### Log entry: volume per atom and shear modulus of crystals of space group R3m

For 13 crystals of space group R3m we now have volume per atom and shear modulus, calculated at the rVV10 level in the unnamed code. They are all in the table.

<table>
<tr><th>crystal</th><th>volume per atom (Å³)</th><th>shear modulus (GPa)</th></tr>
<tr><td>BP</td><td>16.70</td><td>44</td></tr>
<tr><td>ReSeS</td><td>19.52</td><td>18</td></tr>
<tr><td>GaS</td><td>22.34</td><td>21</td></tr>
<tr><td>Ge4Se3S</td><td>24.05</td><td>22</td></tr>
<tr><td>GeSb2S4</td><td>24.29</td><td>23</td></tr>
<tr><td>InSbSe3</td><td>27.36</td><td>13</td></tr>
<tr><td>GaInSe2</td><td>28.02</td><td>16</td></tr>
<tr><td>GePbSe2</td><td>28.84</td><td>15</td></tr>
<tr><td>In2SeS</td><td>28.89</td><td>15</td></tr>
<tr><td>GeSb2Te2Se2</td><td>29.99</td><td>22</td></tr>
<tr><td>Sb2TeSe2</td><td>30.10</td><td>22</td></tr>
<tr><td>BiSbTeSe2</td><td>30.96</td><td>22</td></tr>
<tr><td>SnSb2Te2Se2</td><td>31.36</td><td>21</td></tr>
</table>

The shear modulus of BP is highest in the table at 44 GPa, while that of InSbSe3 is lowest at 13 GPa. Sorting by volume per atom leaves the shear modulus column without any clear trend.